The following table reports calculated densities of states near the Fermi level for 10 crystals of space group Cmme. The calculations were made with PBEsol, and GPAW 26.7.0 was used throughout. The column of mean atomic mass is derived from the chemical formulae rather than from the calculations.

| crystal | mean atomic mass (u) | DOS within 0.2 eV of the Fermi level (states/eV per atom) |
|---|---|---|
| InAgO | 80 | 0.106 |
| Al2CuIr | 77 | 0.080 |
| Cd3AsP | 89 | 0.178 |
| Cd3SbAs | 107 | 0.273 |
| Cd3BiAs | 124 | 0.344 |
| InCuO | 65 | 0.114 |
| InAuO | 109 | 0.094 |
| InHgO | 110 | 0.343 |
| Fe2Ni | 57 | 1.075 |
| TiCoIrSi2 | 71 | 0.573 |

The values of density of states near the Fermi level lie between 0.080 states/eV per atom, found for Al2CuIr, and 1.075 states/eV per atom, found for Fe2Ni. No clear relation between the density of states near the Fermi level and the mean atomic mass can be discerned in this table. The series InCuO 0.114 states/eV per atom, InAgO 0.106 states/eV per atom, InAuO 0.094 states/eV per atom differs in one element only, taken successively down a group, and the density of states near the Fermi level diminishes with each step.